We calculated the volume per atom and density of 19 crystals that contain bismuth. The method was r2SCAN, and the program was VASP. The results fill the table below. The mean atomic mass is bookkeeping. It follows from the formula of each crystal.

```
crystal        structure  volume per atom (Å³)  mean atomic mass (u)  density (g/cm³)
LuAl2BiO6             R3                  10.5                  53.4             8.44
LuV2BiO8             I-4                  12.1                  51.2             7.04
B4BiAsP2            Pmm2                  14.0                  48.6             5.76
TaBi2SbO8           Immm                  14.2                  70.7             8.24
Al2Ni6BiSb          Pmm2                  14.6                  73.7             8.36
Pt2BiN3             P2_1                  15.5                 106.9            11.46
Ba2TaBiO6           C2/m                  15.8                  76.1             7.99
BaBiO3             Fm-3m                  16.8                  78.9             7.81
Sr2TaBiO6           Pmm2                  16.8                  66.1             6.52
In5Au6Bi             R32                  23.0                 163.7            11.84
Ge2BiSb3Se8         C222                  26.5                  96.5             6.04
AlBiAsP             P3m1                  27.7                  85.5             5.13
K2AuBi             F-43m                  28.8                 121.0             6.99
Ga2InBi2P          I-4m2                  29.6                 117.2             6.58
AuBi3             P4/mmm                  31.0                 206.0            11.02
ScGeBiTe4          I-4m2                  31.8                 119.6             6.25
Bi2Se2IBr         Pmn2_1                  33.4                 130.5             6.49
La4BiSb3           Pm-3m                  35.7                 141.2             6.58
RbBi2        cubic Laves                  37.4                 167.8             7.45
```

In most cases, the crystal with the higher mean atomic mass also has the larger volume per atom. Not every crystal fits. In5Au6Bi has a higher mean atomic mass than Ga2InBi2P, 163.7 u against 117.2 u. Yet its volume per atom is smaller, 23.0 Å³ against 29.6 Å³. On average, the volume per atom is 14.4 Å³ for the 6 crystals that contain oxygen, and 26.8 Å³ for the others. Whether all of these crystals can be made is a separate question. These calculations do not answer it. Some of the crystals are known only on paper.